The following Fermi velocities values were obtained from Quantum ESPRESSO calculations with PBE+D2. The set comprised 11 crystals that contain nickel. The structures were not relaxed in these runs. They had been relaxed earlier with PBEsol. Unlike the other columns, the mean atomic mass came directly from the composition.

```
crystal	structure	mean Fermi velocity (×10⁵ m/s)	mean atomic mass (u)
Ni3P	Cu3Au type	2.25	51.8
CoNi2Cu	R3m	3.06	60.0
FeCoNi2	R-3m	3.19	58.0
FeCoNiPd	Pmmm	3.41	70.0
Ni2CuRu	R3m	2.60	70.5
Ni3Ge	Cu3Au type	1.63	62.2
GaNi3	Cu3Au type	2.35	61.5
VNi3	I4/mmm	2.76	56.8
CoNi2Ru	R-3m	2.92	69.3
FeCoNi	P3m1	2.53	57.8
MnNi3	Cu3Au type	2.68	57.8
```

The Fermi velocity and the mean atomic mass appeared unrelated for this set. The Fermi velocity ranged from 1.63 ×10⁵ m/s for Ni3Ge to 3.41 ×10⁵ m/s for FeCoNiPd.